We computed the Debye temperature, elastic constant C33 and maximum zone-centre phonon frequency without LO shift of 9 crystals that contain arsenic at the MACE-MPA-0 level in MACE 0.3.16, and the table gathers the values.

```
crystal             elastic Debye temperature (K)  C33 (GPa)  max. phonon at Γ, no LO shift (cm⁻¹)
BeGeAsP (R3m)                               387.4     172.62                                 489.9
Al6As3P2N (P3m1)                            363.4     170.82                                 693.3
Al5As4P (R3m)                               386.3     153.79                                 408.0
AlB2Sb2As (P3m1)                            346.9     151.10                                 458.2
Al5As4P (I-4m2)                             387.7     114.47                                 403.7
Al3SbAs2 (I-4m2)                            313.6      94.58                                 325.7
Ga2AgAsSe2 (I-4m2)                          208.9      77.78                                 242.2
Cd2AsI (R-3m)                               109.2      59.71                                 112.6
Rb2Ca2SbAs (P4mm)                           180.6      32.30                                 188.6
```

On the whole, the Debye temperature rises with the elastic constant C33. One departure concerns Al6As3P2N and Al5As4P (I-4m2). With 170.82 GPa, Al6As3P2N has a higher elastic constant C33 than Al5As4P (I-4m2) with 114.47 GPa, but its Debye temperature is lower: 363.4 K compared with 387.7 K. The Debye temperature is highest for Al5As4P (I-4m2) (387.7 K) and lowest for Cd2AsI (109.2 K). The mean Debye temperature is 381.2 K among the 4 entries that contain phosphorus and 231.8 K among those that do not.